Given below are shear modulus, bulk modulus and density of states near the Fermi level of 11 crystals that contain germanium, as calculated with GFN1-xTB using tblite.

```
crystal            shear modulus (GPa)  bulk modulus (GPa)  DOS within 0.2 eV of the Fermi level (states/eV per atom)
Ge7Sn (Cm)                          29                67.9                                                       0.02
Ge9Sn (Imm2)                        32                69.2                                                       0.03
Si2Ge7Sn (R3m)                      30                68.1                                                       0.07
Si2Ge3C (P3m1)                      26                90.6                                                       0.10
Si3Ge3SnC (Cm)                      41                94.7                                                       0.12
Si3Ge3SnC (P3m1)                    33                84.6                                                       0.15
Si3Ge2SnC2 (Pmm2)                   45               115.7                                                       0.20
Si3Ge2SnC2 (Cmm2)                   48               121.2                                                       0.27
Si4GeSnC2 (Pm)                      52               100.8                                                       0.31
SiGe (I-4m2)                        40                78.5                                                       0.44
NbSi3Ge3C (R3m)                     15                43.8                                                       1.63
```

A higher shear modulus mostly goes with a higher bulk modulus here. Compare Ge9Sn (shear modulus 32 GPa, bulk modulus 69.2 GPa) with Si2Ge3C (shear modulus 26 GPa, bulk modulus 90.6 GPa). Ge9Sn has the higher shear modulus, yet the lower bulk modulus. The bulk modulus ranges from 43.8 GPa for NbSi3Ge3C to 121.2 GPa for Si3Ge2SnC2 (Cmm2). The 7 crystals that contain carbon have a mean bulk modulus of 93.1 GPa, the others a mean of 70.9 GPa. Whether each of these crystals can be made is not shown by such calculations, and some are known only on paper.